Each row of the table belongs to one of 9 gallium-doped crystals that contain sulfur and gives maximum gap near the Fermi level, change in volume per atom and distance to the site's neighbours, calculated with HSE06 in the unnamed plane-wave code.

| crystal | crystal structure | defect | max. gap near the Fermi level (eV) | change in volume (%) | mean distance to neighbours (Å) |
|---|---|---|---|---|---|
| ZnAlPS | R3m | Ga-doped, cell of 64 atoms | 2.68 | 0.25 | 2.39 |
| In2S3 | R-3c | Ga-doped, cell of 30 atoms | 1.43 | -1.57 | 2.51 |
| AlAg2BS4 | I-4 | Ga-doped, cell of 40 atoms | 3.11 | 2.83 | 2.26 |
| SiS2 | I-42d | Ga-doped, cell of 24 atoms | 4.06 | 0.35 | 2.28 |
| Zn3Cd2Se4S | R3m | Ga-doped, cell of 40 atoms | 1.34 | -0.17 | 2.43 |
| ZnCu2GeS4 | Pmn2_1 | Ga-doped, cell of 32 atoms | 1.82 | -0.02 | 2.28 |
| CdCu2GeS4 | Pmn2_1 | Ga-doped, cell of 32 atoms | 1.22 | -0.62 | 2.35 |
| Ag2HgSiS4 | I-42m | Ga-doped, cell of 32 atoms | 0.59 | -0.47 | 2.51 |
| CdAg2SiS4 | Pmn2_1 | Ga-doped, cell of 32 atoms | 2.13 | 0.62 | 2.28 |

The maximum gap near the Fermi level is largest for Ga-doped SiS2 (4.06 eV) and smallest for Ga-doped Ag2HgSiS4 (0.59 eV). A tendency is clear: where the change in volume per atom is larger, the maximum gap near the Fermi level is mostly larger too. Compare Ga-doped Ag2HgSiS4 with Ga-doped In2S3: Ga-doped Ag2HgSiS4 has the larger change in volume per atom, -0.47 % against -1.57 %, and still its maximum gap near the Fermi level (0.59 eV) is smaller than that of Ga-doped In2S3 (1.43 eV).